Comparing densities of states near the Fermi level across crystals of space group P-6m2

For this part of the report we calculated the densities of states near the Fermi level of 12 crystals of space group P-6m2 using PBE in GPAW, and the results are collected in the table. The geometries were relaxed first, using PBEsol, and then kept fixed for these calculations. The mean atomic mass in the table is not a calculated result, since it follows directly from the formula.

```
crystal	mean atomic mass (u)	DOS within 0.2 eV of the Fermi level (states/eV per atom)
YGaRu3Bi	111.80	1.15
Zr2GeO3	50.51	0.52
LiAl7	24.48	0.38
WMoN2	76.95	0.53
TaNbP2	83.95	0.17
NbWBr2N2	77.43	0.74
Al4Ag	43.16	0.37
Al5CuAu4	98.63	0.40
Cd3AsP	88.63	0.08
Al3InC3	33.11	0.26
Fe4TeSeS2	61.76	0.96
TiNbBr2N2	54.77	0.41
```

The highest density of states near the Fermi level we found belongs to YGaRu3Bi, at 1.15 states/eV per atom. The lowest belongs to Cd3AsP, at 0.08 states/eV per atom. For these crystals, the mean atomic mass does not follow the density of states near the Fermi level in any obvious way.